Listed below are 15 crystals that contain strontium with their Young's modulus, Poisson's ratio and elastic constant C33. All values were computed with MACE-MPA-0 using MACE.

| crystal | Young's modulus (GPa) | Poisson's ratio | C33 (GPa) |
|---|---|---|---|
| SrCaNb2O6 (P4/mmm) | 181.90 | 0.333 | 354.7 |
| Ba2SrZr3O9 (P4/mmm) | 215.98 | 0.263 | 293.1 |
| Sr3Nb2SnO9 (P4/mmm) | 190.67 | 0.282 | 287.5 |
| SrCaO2 (P-3m1) | 122.54 | 0.283 | 247.6 |
| Sr2NbPbO6 (P4/mmm) | 134.39 | 0.304 | 242.8 |
| Ba2SrSn3O9 (P-3m1) | 206.79 | 0.244 | 241.0 |
| Sr3Al2O6 (I4/mmm) | 176.09 | 0.255 | 218.4 |
| BaSrPb2O6 (P4/mmm) | 134.96 | 0.287 | 209.1 |
| BaSrO4 (I422) | 63.81 | 0.374 | 203.3 |
| Sr2LaRuO6 (R-3) | 95.93 | 0.361 | 160.0 |
| SrCaRh3O8 (R3m) | 90.02 | 0.360 | 132.4 |
| SrSi2 (CdI2 type) | 91.01 | 0.268 | 89.6 |
| SrNbRu2Si2 (P4mm) | 92.24 | 0.331 | 84.8 |
| SrSi2 (P6/mmm) | 45.98 | 0.343 | 71.2 |
| SrPBr (I4mm) | 26.55 | 0.225 | 16.2 |

Extremes of Young's modulus: maximum 215.98 GPa (Ba2SrZr3O9), minimum 26.55 GPa (SrPBr). A higher Young's modulus mostly goes with a higher elastic constant C33 in these crystals. A deviation: Sr3Al2O6 has Young's modulus 176.09 GPa and elastic constant C33 218.4 GPa, while SrCaO2 has Young's modulus 122.54 GPa and elastic constant C33 247.6 GPa. Although the Young's modulus of Sr3Al2O6 is higher, its elastic constant C33 is lower. The 11 crystals that contain oxygen have a mean Young's modulus of 146.64 GPa, the remaining ones 63.95 GPa.